Table of net spin moments per atom for crystals that contain oxygen

Listed here are 13 crystals that contain oxygen with their net spin moments per atom. The values come from calculations with TPSS, run in VASP. Relaxed structures served as input, obtained beforehand with PBE. Being fixed by the formula, the mean atomic mass is listed for reference and was not calculated.

\begin{tabular}{lrr}
\hline
crystal & mean atomic mass (u) & net moment per atom (μB) \\
\hline
Fe3Au3O8 (R32) & 63.32 & 0.6 \\
SrMnFeBiO6 (R3) & 50.34 & 0.8 \\
Sr3Ru2O7 (I4/mmm) & 48.08 & 0.3 \\
V2AgSbO6 (R3) & 42.75 & 0.2 \\
HfTi2VO8 (Cm) & 37.76 & 0.1 \\
NiO (R-3m) & 37.35 & 0.0 \\
MnO (R-3m) & 35.47 & 0.0 \\
Mn3SeO6 (R-3) & 33.98 & 1.3 \\
V2O3 (Pnma) & 29.98 & 0.7 \\
Na2CuO2 (Immm) & 28.30 & 0.2 \\
MnH4Br2O2 (C2/m) & 27.86 & 0.6 \\
CaMgTi4O8 (Amm2) & 27.42 & 0.0 \\
MnH4BrClO2 (Cm) & 22.92 & 0.6 \\
\hline
\end{tabular}

Sorting the table by mean atomic mass does not bring the net spin moments per atom into any clear order. Averaged over the 5 crystals that contain manganese, the net spin moment per atom is 0.7 μB, against 0.3 μB for the rest. Close in mean atomic mass at 27.86 u and 27.42 u, MnH4Br2O2 and CaMgTi4O8 stand well apart in net spin moment per atom, at 0.6 μB and 0.0 μB.